**Young's modulus, elastic constant C44 and elastic constant C11 of crystals of two elements, calculated values**

Here are the Young's modulus, elastic constant C44 and elastic constant C11 of 14 crystals of two elements. None of these values is taken from experiment: each comes from my own PET-OMat-S+D3(BJ) calculation in UPET 0.3.1.

| crystal | Young's modulus (GPa) | C44 (GPa) | C11 (GPa) |
|---|---|---|---|
| PbO (P4/nmm) | 39 | 14 | 67 |
| AlAs (Pa-3) | 98 | 39 | 121 |
| ZnS (zinc blende) | 87 | 47 | 103 |
| Na2S (antifluorite) | 44 | 18 | 57 |
| TaF5 (I4/m) | 44 | 13 | 18 |
| MgO (zinc blende) | 136 | 81 | 155 |
| BaO (rock salt) | 100 | 35 | 140 |
| AlCl3 (R-3c) | 84 | 43 | 81 |
| BN (zinc blende) | 828 | 428 | 761 |
| InAs (Pa-3) | 65 | 25 | 88 |
| Li2S (antifluorite) | 87 | 38 | 92 |
| Ga2S3 (P-3m1) | 81 | 20 | 153 |
| ZnSe (zinc blende) | 72 | 38 | 85 |
| BaCl2 (P-62m) | 40 | 17 | 57 |

I find the highest Young's modulus for BN (828 GPa) and the lowest for PbO (39 GPa). Crystals with a higher Young's modulus mostly have a higher elastic constant C11 as well. The tendency does not hold for ZnS and Ga2S3: although the Young's modulus of ZnS (87 GPa) is higher than that of Ga2S3 (81 GPa), the elastic constant C11 of ZnS (103 GPa) is lower than that of Ga2S3 (153 GPa).